### Band gap and electron affinity of films with (100) faces that contain oxygen

The table below lists the band gap and electron affinity of 7 films with (100) faces that contain oxygen. All values were calculated with LDA in VASP. The crystal structures had been relaxed with HSE06 before these calculations.

```
crystal            crystal structure    film  band gap (eV)  electron affinity (eV)
Sr2ZnCu2S2O2(100)             I4/mmm   6.0 Å          0.243                    3.89
LaZnPO(100)                   P4/nmm  12.0 Å          1.035                    3.01
Zn2GaNO2(100)                 Cmc2_1   4.8 Å          1.605                    4.15
ZnGeO3(100)                     Pnma  10.1 Å          1.649                    5.30
SrO2(100)                       Cmcm  12.9 Å          2.356                    1.94
TeO2(100)                   P4_12_12   9.7 Å          2.884                    3.13
HfO2(100)                     P2_1/c  10.0 Å          3.594                    3.99
```

The band gap does not follow the electron affinity in any evident way. The 4 crystals that contain zinc have a mean electron affinity of 4.09 eV. For the others, the mean is 3.02 eV.